The density and lattice parameter a of crystals of space group Im-3

Here we turn to 11 crystals of space group Im-3. Their density and lattice parameter a, as calculated with PBEsol in GPAW, are listed in the table that follows.

| crystal | density (g/cm³) | a (Å) |
|---|---|---|
| CeRu4Sb12 | 8.5 | 9.23 |
| LaRu4Sb12 | 8.4 | 9.25 |
| Ga12W | 7.8 | 7.57 |
| LaRu4As12 | 7.8 | 8.50 |
| YOs4P12 | 7.8 | 8.04 |
| Ga12Mo | 7.2 | 7.56 |
| TiGa12 | 6.6 | 7.62 |
| LaRu4P12 | 5.9 | 8.04 |
| Al12W | 3.9 | 7.55 |
| Al12Mo | 3.3 | 7.54 |
| NbAl12 | 3.1 | 7.62 |

The lattice parameter a ranges from 7.54 Å for Al12Mo up to 9.25 Å for LaRu4Sb12. In most cases, a crystal with a larger lattice parameter a also has a higher density, though this should be read as a tendency rather than a strict rule. LaRu4P12 is one case that doesn't fit. Its lattice parameter a of 8.04 Å is larger than the 7.57 Å of Ga12W. Its density of 5.9 g/cm³ is lower than the 7.8 g/cm³ of Ga12W. Compare Ga12Mo with Al12Mo: their lattice parameter a is almost the same, 7.56 Å against 7.54 Å, while their density stands well apart, 7.2 g/cm³ against 3.3 g/cm³.